## Table of density of states near the Fermi level, net spin moment per atom and degree of spin polarisation near the Fermi level for crystals that contain vanadium

This table holds calculated density of states near the Fermi level, net spin moment per atom and degree of spin polarisation near the Fermi level for 9 crystals that contain vanadium. I ran the calculations in SIESTA at the WC level. All calculations start from structures that I relaxed earlier with r2SCAN. No calculation was needed for the mean atomic mass, since the formula fixes it.

| crystal | DOS within 0.2 eV of the Fermi level (states/eV per atom) | net moment per atom (μB) | degree of spin polarisation (%) | mean atomic mass (u) |
|---|---|---|---|---|
| V3Pd3Pt2Ge2 (P3m1) | 1.251 | 0.6 | 26.08 | 101 |
| V2Zn5Pt (C222) | 0.756 | 0.4 | 50.15 | 78 |
| TiVO3 (cubic perovskite) | 0.756 | 0.6 | 99.77 | 29 |
| NbVO4 (Cmmm) | 0.657 | 0.3 | 92.23 | 35 |
| V2Zn5Al (C222) | 0.529 | 0.6 | 53.68 | 57 |
| VO2 (rutile) | 0.490 | 0.3 | 97.02 | 28 |
| V2Zn5In (C222) | 0.463 | 0.6 | 66.56 | 68 |
| VCdO3 (I4/mcm) | 0.430 | 0.2 | 63.44 | 42 |
| RbV2SbO6 (I-42m) | 0.391 | 0.2 | 81.33 | 41 |

Of the crystals listed, TiVO3 has the highest degree of spin polarisation near the Fermi level (99.77 %) and V3Pd3Pt2Ge2 the lowest degree of spin polarisation near the Fermi level (26.08 %). Crystals with a higher mean atomic mass mostly have a lower degree of spin polarisation near the Fermi level. One deviation concerns TiVO3 and VO2: with 29 u against 28 u, TiVO3 has the higher mean atomic mass, yet its degree of spin polarisation near the Fermi level, 99.77 %, is higher than the 97.02 % of VO2. For the crystals that contain oxygen, 5 in all, the degree of spin polarisation near the Fermi level averages 86.76 %, while the others average 49.12 %.